### Crystals of space group P3m1: maximum zone-centre phonon frequency without LO shift, Poisson's ratio, Debye temperature and elastic constant C44

For 9 crystals of space group P3m1, the table gives the maximum zone-centre phonon frequency without LO shift, Poisson's ratio, Debye temperature and elastic constant C44 as calculated with PET-OMAD-S in UPET 0.3.1.

```
crystal     max. phonon at Γ, no LO shift (cm⁻¹)  Poisson's ratio  elastic Debye temperature (K)  C44 (GPa)
CaAlSiH                                   1191.5             0.22                          516.2         41
Al5BPN5                                    893.1             0.24                          883.1         90
TaVWC3                                     691.0             0.29                          541.0        199
Si7Sn                                      477.6             0.28                          433.4         32
SiGe11                                     379.4             0.24                          340.7         38
SiGe3Sn2                                   335.9             0.27                          269.1         25
Ti2TaW3                                    289.6             0.37                          268.7         62
AuPdSnSb                                   188.0             0.38                          192.8         31
Cd3HgTeSe3                                 185.0             0.37                          159.5         12
```

The maximum zone-centre phonon frequency without LO shift ranges from 185.0 cm⁻¹ for Cd3HgTeSe3 to 1191.5 cm⁻¹ for CaAlSiH. Crystals with a higher maximum zone-centre phonon frequency without LO shift mostly have a higher Debye temperature as well. CaAlSiH and Al5BPN5 break the tendency. The maximum zone-centre phonon frequency without LO shift is higher for CaAlSiH (1191.5 cm⁻¹, against 893.1 cm⁻¹), while the Debye temperature is lower for CaAlSiH (516.2 K, against 883.1 K).